For each of 10 crystals of space group Pmm2, the table gives the minimum direct gap, Young's modulus and longitudinal speed of sound as calculated with PBEsol in GPAW.

```
crystal,minimum direct gap (eV),Young's modulus (GPa),longitudinal speed of sound (km/s)
Cd3HgSe2S2,0.27,44,3.630
MgZnTeSe,1.22,48,4.001
Al3GaSbAs3,0.81,93,5.227
Al4SbAs3,0.81,92,5.457
GaAl3As4,1.35,101,5.551
Al8As7P,1.31,102,6.007
MgGeCS,0.58,108,6.526
GaB3As4,0.31,215,6.666
Si3PbC4,1.14,335,7.941
Si3SnC4,1.20,359,9.397
```

Si3SnC4 has the highest Young's modulus (359 GPa), while Cd3HgSe2S2 has the lowest Young's modulus (44 GPa). Where the longitudinal speed of sound is higher, the Young's modulus is mostly higher too. Al4SbAs3 and Al3GaSbAs3 run against this: Al4SbAs3 has the higher longitudinal speed of sound (5.457 km/s against 5.227 km/s), yet its Young's modulus is lower, 92 GPa against 93 GPa. Splitting the table, the 3 crystals that contain carbon give a mean Young's modulus of 267 GPa, and the rest give 99 GPa.